## Computed lattice parameter a and density for crystals of space group Pmm2 that contain sulfur

Calculated values, PBE in the unnamed code: lattice parameter a and density for 15 crystals of space group Pmm2 that contain sulfur, one row per crystal.

| crystal | a (Å) | density (g/cm³) |
|---|---|---|
| Pb4Te2SeS | 4.4612 | 7.7 |
| NaBiTeS | 4.3628 | 5.7 |
| ZnCd3Se2S2 | 4.1727 | 4.9 |
| ZnCdSeS | 4.0721 | 4.9 |
| TiSnPb2S6 | 4.5825 | 4.8 |
| Cd4SeS3 | 4.2375 | 4.8 |
| NaInTeS | 4.2115 | 4.8 |
| ZnCd3SeS3 | 4.1531 | 4.7 |
| Zr3HfS8 | 4.4105 | 4.7 |
| NaSbTeS | 4.2956 | 4.6 |
| ZnCd3S4 | 4.0879 | 4.5 |
| Hf3TiS8 | 3.6010 | 4.4 |
| NaAsTeS | 3.9631 | 4.2 |
| Zr2HfGeS8 | 3.6083 | 3.6 |
| MgZn2S3 | 3.9059 | 3.3 |

As a rough rule, a larger lattice parameter a comes with a higher density in these crystals. I note NaSbTeS as an exception. Against ZnCdSeS, it has the larger lattice parameter a (4.2956 Å against 4.0721 Å), while its density is lower (4.6 g/cm³ against 4.9 g/cm³). Of all rows, Pb4Te2SeS shows the highest density, at 7.7 g/cm³. The lowest density belongs to MgZn2S3, at 3.3 g/cm³.

Some of these crystals exist only on paper, and nothing in these calculations tells me whether they can be made.